Calculated Poisson's ratio, longitudinal speed of sound and mean nearest-neighbour distance of crystals of two elements

Calculated Poisson's ratio, longitudinal speed of sound and mean nearest-neighbour distance for 8 crystals of two elements. Method: r2SCAN. Code: VASP 6.6.1.

```
crystal	structure	Poisson's ratio	longitudinal speed of sound (km/s)	mean nearest-neighbour distance (Å)
LaTe	CsCl type	0.3008	3.678	3.42
ScSb	rock salt	0.2536	4.821	2.94
TaPt	Pmma	0.3271	4.579	2.79
CdS	rock salt	0.2970	4.756	2.73
Al3Cu	C2/m	0.3105	6.372	2.66
NbAs2	C2/m	0.2099	5.985	2.61
Si7Sn	P-4m2	0.2198	7.462	2.39
TiC	rock salt	0.2073	10.311	2.17
```

Most crystals here follow one pattern. The larger the mean nearest-neighbour distance, the lower the longitudinal speed of sound. A few break it. One case that does not fit: ScSb against TaPt. The mean nearest-neighbour distance of ScSb is larger (2.94 Å against 2.79 Å). Its longitudinal speed of sound is higher (4.821 km/s against 4.579 km/s).